# Calculated bulk modulus, longitudinal speed of sound and estimated Vickers hardness of crystals that contain phosphorus

In this experiment the bulk modulus, longitudinal speed of sound and estimated Vickers hardness of 15 crystals that contain phosphorus were computed with PBE, and the unnamed code was used for all runs. The table collects the results.

```
crystal               bulk modulus (GPa)  longitudinal speed of sound (km/s)  estimated Vickers hardness (GPa)
In2SbP (P-4m2)                      45.8                                 3.9                                 4
In6Sb2AsP3 (P31m)                   47.5                                 4.0                                 4
AlIn3Sb2P2 (Cm)                     48.1                                 4.2                                 4
AlIn5SbAs3P2 (P1)                   51.5                                 4.2                                 4
GaIn2As2P (P3m1)                    54.6                                 4.3                                 4
Ga4Sb2AsP (Pm)                      54.0                                 4.5                                 5
AlIn3As2P2 (R3m)                    57.9                                 4.7                                 5
Al3In3SbAs3P2 (P31m)                58.2                                 4.8                                 5
Al4In2As5P (Cm)                     62.8                                 5.2                                 5
Al6Sb3As2P (Cm)                     57.8                                 5.3                                 5
GaP (wurtzite)                      76.6                                 6.0                                 8
Ga2PN (P3m1)                       100.8                                 6.0                                 8
Ga6P5N (P31m)                       86.1                                 6.1                                 8
GaAlP2 (R3m)                        79.8                                 6.8                                 7
Al2PN (P-4m2)                      118.2                                 8.6                                 9
```

Crystals with a higher bulk modulus tend to have a higher longitudinal speed of sound as well. Compare Al3In3SbAs3P2 with Al6Sb3As2P: although Al3In3SbAs3P2 has the higher bulk modulus, 58.2 GPa as opposed to 57.8 GPa, its longitudinal speed of sound (4.8 km/s) is lower than that of Al6Sb3As2P (5.3 km/s).

The comparison of Ga2PN with GaAlP2 shows yet another exception of the same kind. With 100.8 GPa, Ga2PN has the higher bulk modulus (against 79.8 GPa for GaAlP2), and still its longitudinal speed of sound, 6.0 km/s, is lower than the 6.8 km/s obtained for GaAlP2. The highest longitudinal speed of sound in this set belongs to Al2PN (8.6 km/s) and the lowest to In2SbP (3.9 km/s). If only the 3 crystals that contain nitrogen are taken, the mean longitudinal speed of sound is 6.9 km/s. For the crystals that remain it is 4.8 km/s.